**Results for crystals that contain aluminium: volume per atom, elastic constant C33, density and band gap**

Here you'll find 14 crystals that contain aluminium. For each, the volume per atom, elastic constant C33, density and band gap were calculated with PBE in the unnamed plane-wave code.

```json
[
  {"crystal": "AlGaIn2P4", "structure": "P3m1", "volume per atom (Å³)": 23.6, "C33 (GPa)": 146, "density (g/cm³)": 4.0, "band gap (eV)": 0.678},
  {"crystal": "AlGaBAs3", "structure": "P3m1", "volume per atom (Å³)": 20.3, "C33 (GPa)": 183, "density (g/cm³)": 4.5, "band gap (eV)": 0.157},
  {"crystal": "TiAl", "structure": "P4/mmm", "volume per atom (Å³)": 16.2, "C33 (GPa)": 170, "density (g/cm³)": 3.8, "band gap (eV)": 0.000},
  {"crystal": "AlBP2", "structure": "P3m1", "volume per atom (Å³)": 16.1, "C33 (GPa)": 290, "density (g/cm³)": 2.6, "band gap (eV)": 0.480},
  {"crystal": "Al2CS", "structure": "R3m", "volume per atom (Å³)": 15.7, "C33 (GPa)": 140, "density (g/cm³)": 2.6, "band gap (eV)": 0.920},
  {"crystal": "V2Al", "structure": "P4_2/mnm", "volume per atom (Å³)": 14.0, "C33 (GPa)": 272, "density (g/cm³)": 5.1, "band gap (eV)": 0.000},
  {"crystal": "LaYAl2O6", "structure": "P-3m1", "volume per atom (Å³)": 12.9, "C33 (GPa)": 256, "density (g/cm³)": 4.9, "band gap (eV)": 3.417},
  {"crystal": "Lu2ScAlO6", "structure": "P-6m2", "volume per atom (Å³)": 12.5, "C33 (GPa)": 249, "density (g/cm³)": 6.9, "band gap (eV)": 2.927},
  {"crystal": "LuScAlBiO6", "structure": "R3", "volume per atom (Å³)": 12.5, "C33 (GPa)": 191, "density (g/cm³)": 7.3, "band gap (eV)": 2.665},
  {"crystal": "YAlO3", "structure": "R32", "volume per atom (Å³)": 11.6, "C33 (GPa)": 225, "density (g/cm³)": 4.7, "band gap (eV)": 4.138},
  {"crystal": "Sc3AlInN5", "structure": "R3m", "volume per atom (Å³)": 11.2, "C33 (GPa)": 407, "density (g/cm³)": 5.1, "band gap (eV)": 0.927},
  {"crystal": "Al2SnPbO6", "structure": "P4/mmm", "volume per atom (Å³)": 10.8, "C33 (GPa)": 291, "density (g/cm³)": 7.3, "band gap (eV)": 0.000},
  {"crystal": "AlGaWO6", "structure": "P-42_1m", "volume per atom (Å³)": 10.3, "C33 (GPa)": 441, "density (g/cm³)": 6.7, "band gap (eV)": 1.379},
  {"crystal": "AlGa3O6", "structure": "R3", "volume per atom (Å³)": 9.7, "C33 (GPa)": 349, "density (g/cm³)": 5.7, "band gap (eV)": 3.044}
]
```

There is a general tendency here: the elastic constant C33 is mostly lower where the volume per atom is larger. Compare AlBP2 with LuScAlBiO6. Although the volume per atom of AlBP2 is larger (16.1 Å³ against 12.5 Å³), its elastic constant C33 is higher, at 290 GPa against 191 GPa. AlGaWO6 comes out on top for elastic constant C33 with 441 GPa, while Al2CS sits at the bottom with 140 GPa.

Keep in mind that PBE usually gives band gaps below the measured ones. Volumes from PBE tend to be a little larger than measured ones, which makes the densities slightly too low.